Results for crystals of space group Fd-3m: densities of states near the Fermi level

For 8 crystals of space group Fd-3m I computed the densities of states near the Fermi level with LDA in FLEUR. The table gives the results. All structures come from an earlier relaxation with PBEsol. Only the mean atomic mass is not a calculated quantity here, since it follows from the formula.

| crystal | mean atomic mass (u) | DOS within 0.2 eV of the Fermi level (states/eV per atom) |
|---|---|---|
| LiAl | 17.0 | 0.182 |
| LiGa | 38.3 | 0.184 |
| LiTl | 105.7 | 0.307 |
| Cu | 63.5 | 0.324 |
| LiCd | 59.7 | 0.328 |
| Co | 58.9 | 1.454 |
| Pd | 106.4 | 1.701 |
| Ir | 192.2 | 1.726 |

The mean atomic mass and the density of states near the Fermi level tend to go together: a higher mean atomic mass mostly comes with a higher density of states near the Fermi level. This does not hold for LiTl and Co. With 105.7 u against 58.9 u, LiTl has the higher mean atomic mass, yet its density of states near the Fermi level is lower: 0.307 states/eV per atom against 1.454 states/eV per atom. LiCd and Co are almost equal in mean atomic mass, at 59.7 u and 58.9 u. Their densities of states near the Fermi level, 0.328 states/eV per atom and 1.454 states/eV per atom, are clearly apart. For the 4 crystals that contain lithium, the density of states near the Fermi level averages 0.250 states/eV per atom, while the others average 1.301 states/eV per atom. The highest density of states near the Fermi level I found is that of Ir (1.726 states/eV per atom). The lowest density of states near the Fermi level is that of LiAl (0.182 states/eV per atom).